Calculated density of states near the Fermi level and work function: films that contain aluminium

The table below lists the density of states near the Fermi level and work function of 9 films that contain aluminium, calculated with PBEsol in GPAW.

```
crystal	crystal structure	film	DOS within 0.2 eV of the Fermi level (states/eV per atom)	work function (eV)
Zr4AlPb(11-20)	P-6m2	5.0 Å	1.387	4.11
VAlFeCo(110)	F-43m	6.0 Å	0.838	4.80
Al2Fe3Co5(110)	–	10 Å, Al at the surface	0.583	4.79
Al3Ni2Rh(001)	C2/m	6.2 Å	0.456	4.88
Al3NiRu2(010)	Cmmm	12.3 Å	0.434	4.86
Al6In(100)	–	14 Å, Al at the surface	0.428	4.04
Al5Cu7Sn2(110)	–	14 Å, Sn at the surface	0.312	4.00
MgAl2B6(10-11)	–	12 Å, Mg at the surface	0.309	3.99
Al3Cu2(001)	Immm	6.9 Å	0.292	3.99
```

On the whole, the density of states near the Fermi level rises with the work function: where the work function is larger, the density of states near the Fermi level is mostly higher too. One exception is Al3Ni2Rh(001), whose work function of 4.88 eV is larger than the 4.11 eV of Zr4AlPb(11-20), whilst its density of states near the Fermi level, 0.456 states/eV per atom, is lower than 1.387 states/eV per atom.